None of the values in this table are measured. The volume per atom and longitudinal speed of sound of these 12 crystals of four elements come from SevenNet-0 calculations carried out in SevenNet. Keep in mind that such calculations say nothing about whether every one of these crystals can actually be made, and some are known only on paper.

```json
[
  {"crystal": "Al3GaCd2S8", "structure": "C2", "volume per atom (Å³)": 23.4, "longitudinal speed of sound (km/s)": 4.42},
  {"crystal": "HfZn3AlGa2", "structure": "C2/m", "volume per atom (Å³)": 18.3, "longitudinal speed of sound (km/s)": 4.09},
  {"crystal": "Zr2HfSi3O12", "structure": "P2", "volume per atom (Å³)": 16.5, "longitudinal speed of sound (km/s)": 4.75},
  {"crystal": "K2Si2Ge2O7", "structure": "P-3m1", "volume per atom (Å³)": 15.6, "longitudinal speed of sound (km/s)": 5.05},
  {"crystal": "LuFeAg2O4", "structure": "C2/m", "volume per atom (Å³)": 14.4, "longitudinal speed of sound (km/s)": 4.66},
  {"crystal": "CaTa4Sn3O14", "structure": "R-3m", "volume per atom (Å³)": 13.9, "longitudinal speed of sound (km/s)": 5.80},
  {"crystal": "SrCaSn2O6", "structure": "P4/mmm", "volume per atom (Å³)": 13.7, "longitudinal speed of sound (km/s)": 6.65},
  {"crystal": "ZrHfMoN3", "structure": "P3m1", "volume per atom (Å³)": 11.4, "longitudinal speed of sound (km/s)": 4.80},
  {"crystal": "HfSi3Ge2N8", "structure": "C2", "volume per atom (Å³)": 11.2, "longitudinal speed of sound (km/s)": 6.89},
  {"crystal": "Li16Sb2N8O", "structure": "R-3", "volume per atom (Å³)": 10.0, "longitudinal speed of sound (km/s)": 6.97},
  {"crystal": "HfSi2GeO8", "structure": "Immm", "volume per atom (Å³)": 9.7, "longitudinal speed of sound (km/s)": 8.22},
  {"crystal": "Li2TaPO6", "structure": "R3", "volume per atom (Å³)": 9.1, "longitudinal speed of sound (km/s)": 7.39}
]
```

Of all the crystals listed, HfSi2GeO8 has the highest longitudinal speed of sound (8.22 km/s) and HfZn3AlGa2 the lowest (4.09 km/s). Compare longitudinal speed of sound and volume per atom and you find that the higher the longitudinal speed of sound, the smaller the volume per atom, in most but not all cases.

CaTa4Sn3O14 and ZrHfMoN3 run against this: CaTa4Sn3O14 has the higher longitudinal speed of sound (5.80 km/s against 4.80 km/s), yet its volume per atom is larger (13.9 Å³ against 11.4 Å³). The mean longitudinal speed of sound is 6.72 km/s for the 3 crystals that contain germanium and 5.50 km/s for all the others.